# Calculated ionisation energy, electron affinity and band gap of films with (110) faces

What follows is a table of 8 films with (110) faces with their ionisation energy, electron affinity and band gap, each value calculated with HSEsol in VASP 6.6.1. The crystal structures themselves had been relaxed beforehand with PBE.

```
crystal          crystal structure                    film  ionisation energy (eV)  electron affinity (eV)  band gap (eV)
CsH(110)                 CsCl type                   5.4 Å                   3.446                     0.6            2.8
MgO(110)                 rock salt                   4.5 Å                   5.500                     2.9            2.6
CdSe(110)              zinc blende                   6.6 Å                   6.295                     4.0            2.3
AlP(110)               zinc blende                   7.8 Å                   6.291                     4.2            2.1
Li3Sb(110)                   Fm-3m                  18.5 Å                   4.325                     2.8            1.5
InAs(110)              zinc blende                   8.7 Å                   5.367                     4.0            1.3
InP(110)               zinc blende                   6.3 Å                   5.680                     4.4            1.3
Ge6Sb2N4O3(110)                  –  9 Å, Sb at the surface                   5.328                     4.5            0.9
```

Of all the crystals in the table, CsH(110) has the largest band gap, at 2.8 eV, while Ge6Sb2N4O3(110) has the smallest, at 0.9 eV. The electron affinity and the band gap broadly run against each other here, so that a larger electron affinity usually comes with a smaller band gap. Not every pair fits, though. CdSe(110) has an electron affinity of 4.0 eV and Li3Sb(110) one of 2.8 eV, so CdSe(110) is the one with the larger electron affinity, and still its band gap of 2.3 eV is larger than the 1.5 eV of Li3Sb(110).